The table below lists the electron affinity and minimum direct gap of 9 films with (001) faces, all calculated with optB88-vdW in SIESTA. Before these calculations, the crystal structures were relaxed with a different method, PBE.

| crystal | crystal structure | film | electron affinity (eV) | minimum direct gap (eV) |
|---|---|---|---|---|
| ZnSnO3(001) | C2/m | 12.0 Å | 6.33 | 1.56 |
| HfTiO4(001) | C2/m | 6.5 Å | 4.73 | 3.80 |
| ZrGeO4(001) | I4_1/a | 5.3 Å | 4.06 | 3.41 |
| ScN(001) | rock salt | 4.5 Å | 2.78 | 0.55 |
| KNa2I3(001) | – | 11 Å, Na at the surface | 2.52 | 3.48 |
| BaWO4(001) | I4_1/a | 6.5 Å | 2.17 | 4.54 |
| KI(001) | – | 11 Å, K at the surface | 1.42 | 4.11 |
| Rb2KI3(001) | – | 11 Å, Rb at the surface | 1.16 | 4.14 |
| Cs2KI3(001) | – | 11 Å, Cs at the surface | 0.54 | 4.26 |

The largest minimum direct gap in this table is that of BaWO4(001), 4.54 eV, while the smallest is that of ScN(001), 0.55 eV. In most cases, a crystal whose electron affinity is larger has a smaller minimum direct gap. Not every pair follows this. The minimum direct gap of HfTiO4(001) (3.80 eV) is larger than that of ScN(001) (0.55 eV), even though HfTiO4(001) has a larger electron affinity, 4.73 eV against 2.78 eV. The mean minimum direct gap is 4.00 eV for the 4 crystals that contain potassium, and 2.77 eV for those that do not.